Table of lattice parameter a, band gap and lattice parameter b for crystals of space group Cmcm

Below are the lattice parameter a, band gap and lattice parameter b of 6 crystals of space group Cmcm. Every value was computed with PBEsol+U using SIESTA 5.4.2.

```
crystal  a (Å)  band gap (eV)  b (Å)
CoSO4     5.20           2.71   7.85
MgSO4     5.20           5.35   7.87
MgSeO4    5.49           2.32   8.18
MgCrO4    5.49           2.52   8.32
MgMoO4    5.75           3.79   8.61
MgWO4     5.78           4.59   8.63
```

Replacing one element by the one below it in its group gives the series MgCrO4 5.49 Å, MgMoO4 5.75 Å, MgWO4 5.78 Å, and the lattice parameter a rises each time. There is a general tendency here: where the lattice parameter a is larger, the lattice parameter b is usually larger as well.